# Computed mean nearest-neighbour distance and surface energy of films with (010) faces

We calculated the mean nearest-neighbour distance and surface energy of 12 films with (010) faces with SevenNet-l3i5 in SevenNet, and the table collects the results.

```
crystal         crystal structure    film  mean nearest-neighbour distance (Å)  surface energy (J/m²)
ZnCdHgTe3(010)               Imm2   6.7 Å                               2.7462                   0.17
LaInCu2O4(010)               C2/m   5.5 Å                               1.9195                   0.67
YGe(010)                     Cmcm  10.8 Å                               2.8223                   0.67
Cd2SnO4(010)                 Pbam  10.0 Å                               2.1308                   0.76
TiO2(010)                    Pbca   9.3 Å                               1.8470                   0.78
Na2GaCoO4(010)               C2/m   7.3 Å                               2.0128                   0.79
TiSi(010)                    Cmmm   8.4 Å                               2.6368                   1.23
Al3Ir(010)                   C2/m   5.8 Å                               2.5287                   1.39
TiAl2(010)                   Cmmm  12.2 Å                               2.7296                   1.45
ScNbSi4(010)                 Amm2   7.3 Å                               2.5285                   1.74
MnCoP(010)                   Pnma   5.2 Å                               2.2228                   1.88
Ta2AsP(010)                  Imm2   8.5 Å                               2.5255                   2.12
```

Sorting the crystals by surface energy gives no clear pattern in their mean nearest-neighbour distance.